**Computed density of states near the Fermi level, maximum atomic spin moment and surface energy, films that contain nickel**

The following table holds calculated density of states near the Fermi level, maximum atomic spin moment and surface energy for 18 films that contain nickel. We run all calculations with PBEsol in VASP.

\begin{tabular}{lrrrrr}
\hline
crystal & crystal structure & film & DOS within 0.2 eV of the Fermi level (states/eV per atom) & max. spin moment of an atom (μB) & surface energy (J/m²) \\
\hline
Ni2Cu3(001) & C2/m & 10.6 Å & 0.912 & 0.227 & 2.57 \\
Ni3Pd(110) & Pmmm & 8.3 Å & 1.744 & 0.747 & 1.98 \\
Ni4Pd(10-11) & R-3m & 8.8 Å & 1.621 & 0.796 & 2.24 \\
Ni5Pd2(100) & C2/m & 8.0 Å & 1.765 & 0.824 & 2.50 \\
NiPd(100) & C2/m & 4.3 Å & 1.723 & 0.892 & 1.84 \\
CoNi(10-10) & R-3m & 5.6 Å & 1.412 & 1.844 & 2.80 \\
CoNiCu(100) & I4mm & 3.7 Å & 1.287 & 1.848 & 2.47 \\
Co2NiPd(11-20) & R-3m & 5.1 Å & 1.366 & 1.864 & 2.30 \\
CoNiPdPt(110) & P4mm & 7.5 Å & 1.322 & 2.006 & 2.32 \\
Fe2Co4Ni(100) & C2/m & 14.9 Å & 1.077 & 2.642 & 2.93 \\
Fe5Ni(010) & Cmmm & 7.8 Å & 1.070 & 2.726 & 2.70 \\
FeCoNi(010) & Imm2 & 3.5 Å & 1.541 & 2.794 & 2.76 \\
FeNi(100) & C2/m & 4.1 Å & 1.185 & 2.817 & 2.31 \\
Fe2Co2NiPt(010) & Amm2 & 7.3 Å & 1.064 & 2.928 & 2.68 \\
Mn2CoNiP2(010) & P2\_1/m & 3.4 Å & 0.713 & 3.056 & 2.24 \\
MnCoNi2B2(110) & Fmm2 & 3.6 Å & 0.881 & 3.261 & 2.76 \\
MnNi3(311) & Cu3Au type & 4.2 Å & 1.243 & 3.696 & 2.72 \\
FeNiF4(010) & Cmmm & 13.4 Å & 0.783 & 3.855 & 0.41 \\
\hline
\end{tabular}

For density of states near the Fermi level, the values run between 0.713 states/eV per atom for Mn2CoNiP2(010) and 1.765 states/eV per atom for Ni5Pd2(100). As a rule, where the density of states near the Fermi level is higher, the maximum atomic spin moment is smaller. The tendency does not hold for FeCoNi(010) and Ni2Cu3(001). With 1.541 states/eV per atom against 0.912 states/eV per atom, FeCoNi(010) has the higher density of states near the Fermi level, yet its maximum atomic spin moment (2.794 μB) is larger than that of Ni2Cu3(001) (0.227 μB). Averaging the density of states near the Fermi level gives 1.590 states/eV per atom over the 6 crystals that contain palladium and 1.097 states/eV per atom over the others.